Computed minimum direct gap and mean nearest-neighbour distance for a set of films that contain nitrogen

The minimum direct gap and mean nearest-neighbour distance given below for 18 films that contain nitrogen were obtained from PBEsol calculations performed with VASP.

| crystal | crystal structure | film | minimum direct gap (eV) | mean nearest-neighbour distance (Å) |
|---|---|---|---|---|
| YN(001) | rock salt | 4.9 Å | 0.5 | 2.247 |
| AlGaAsN(11-20) | P3m1 | 5.4 Å | 0.8 | 2.003 |
| ScAlInN3(11-20) | P3m1 | 9.4 Å | 0.4 | 2.055 |
| MgSnN2(11-20) | R3m | 3.4 Å | 1.3 | 1.951 |
| AlN(110) | zinc blende | 18.6 Å | 2.8 | 1.871 |
| AlIn2N3(100) | Cmc2_1 | 5.1 Å | 0.4 | 1.966 |
| Sc2GaN3(001) | I4/mmm | 19.7 Å | 0.2 | 2.130 |
| B4PN3(010) | Cm | 6.5 Å | 0.9 | 1.522 |
| Sc3AlN4(010) | P2_1/m | 7.7 Å | 0.5 | 2.043 |
| CsCSN(100) | Pnma | 7.9 Å | 4.2 | 1.784 |
| MgSiN2(11-20) | P3m1 | 4.6 Å | 1.6 | 1.769 |
| AlBPN(11-20) | R3m | 6.3 Å | 1.6 | 1.694 |
| TaNO(001) | C2/m | 12.8 Å | 1.8 | 1.937 |
| ZnSiN2(100) | Pna2_1 | 10.5 Å | 2.1 | 1.764 |
| BN(11-20) | wurtzite | 3.8 Å | 2.6 | 1.458 |
| Al3AsPN(010) | Imm2 | 3.7 Å | 1.2 | 2.088 |
| Al2AsN(010) | Cm | 8.9 Å | 0.5 | 2.003 |
| AlBN2(11-20) | P3m1 | 5.7 Å | 2.3 | 1.547 |

Across the table, the minimum direct gap is largest for CsCSN(100) (4.2 eV) and smallest for Sc2GaN3(001) (0.2 eV). There is a general tendency for the mean nearest-neighbour distance to decrease as the minimum direct gap increases. AlN(110) and B4PN3(010) provide a counterexample. The minimum direct gap of AlN(110) is larger (2.8 eV against 0.9 eV), but the mean nearest-neighbour distance of AlN(110) is larger (1.871 Å against 1.522 Å). Another such case involves Al3AsPN(010) and AlIn2N3(100). Here Al3AsPN(010) has the larger minimum direct gap (1.2 eV versus 0.4 eV), whereas its mean nearest-neighbour distance (2.088 Å) is larger than that of AlIn2N3(100) (1.966 Å). The 3 crystals that contain scandium have a mean minimum direct gap of 0.4 eV, compared with 1.6 eV for the remainder.